The table lists the formation energy and maximum atomic spin moment of 9 crystals that contain gallium, calculated with PBE+U in VASP. The mean atomic mass requires no calculation beyond the formula, so it is not a computed result.

| crystal | structure | formation energy (eV/atom) | max. spin moment of an atom (μB) | mean atomic mass (u) |
|---|---|---|---|---|
| Ba3GaCoO6 | R-3c | -2.472 | 0.00 | 58 |
| Mn2AlGaO5 | P6_3/mmc | -2.294 | 4.56 | 32 |
| Mg2Mn9GaO16 | R3m | -2.151 | 4.56 | 31 |
| V3GaAg2O8 | C2/m | -1.902 | 1.91 | 40 |
| GaFeNiO4 | Imma | -1.782 | 4.22 | 35 |
| Gd3Ga3CoPd2 | P-6 | -0.687 | 6.96 | 106 |
| EuGa2Ir2 | P4/nmm | -0.567 | 6.69 | 135 |
| Gd2Ga2Ge5 | C2/m | -0.403 | 6.93 | 91 |
| Gd2Ga6Au2Si3 | I4mm | -0.313 | 6.93 | 93 |

Among these crystals, the maximum atomic spin moment is largest for Gd3Ga3CoPd2 and smallest for Ba3GaCoO6, at 6.96 μB and 0.00 μB respectively. The formation energy generally follows the maximum atomic spin moment. A larger maximum atomic spin moment usually comes with a higher formation energy, though not in every case. One counterexample is Mn2AlGaO5, whose maximum atomic spin moment of 4.56 μB is larger than that of V3GaAg2O8 (1.91 μB), although its formation energy, -2.294 eV/atom, is lower than the -1.902 eV/atom of V3GaAg2O8.

Some of the crystals considered here exist only on paper, and calculations like these do not show whether all of them can be made.